Listed below are 8 crystals of four elements together with their band gap and effective hole mass, as calculated with mBJ in VASP. The geometries used here come from an earlier relaxation with PBE. The mean atomic mass is not a result of the calculations. It follows directly from the chemical formula.

```
crystal    structure  mean atomic mass (u)  band gap (eV)  hole mass (mₑ)
HgPbTeSe         R3m                   154          0.741            0.93
SrCuBiO3        Cmcm                    68          1.630            1.91
Y2ScInN4         R3m                    49          1.757            0.52
YScIn2N4         P-1                    52          1.867            0.67
ZrHf2MoO8       Amm2                    56          2.537            2.19
Sr2HfTiO6       P4mm                    50          2.807            1.61
Lu2TaNbO8         P2                    63          4.585            2.46
NaLiTa2O6         R3                    49          4.599            3.62
```

- Of the crystals in the table, NaLiTa2O6 has the largest effective hole mass, at 3.62 mₑ, and Y2ScInN4 the smallest, at 0.52 mₑ.
- There is a general tendency for the effective hole mass to be larger where the band gap is larger.
- The tendency breaks down for Y2ScInN4 and HgPbTeSe: Y2ScInN4 has the larger band gap of the two (1.757 eV against 0.741 eV), yet its effective hole mass (0.52 mₑ) is smaller than that of HgPbTeSe (0.93 mₑ).
- Another case is YScIn2N4 compared with SrCuBiO3. Although YScIn2N4 has a larger band gap (1.867 eV versus 1.630 eV), its effective hole mass (0.67 mₑ) is smaller than that of SrCuBiO3 (1.91 mₑ).
- If we separate out the 5 crystals that contain oxygen, their mean effective hole mass comes to 2.36 mₑ, while the rest average 0.71 mₑ.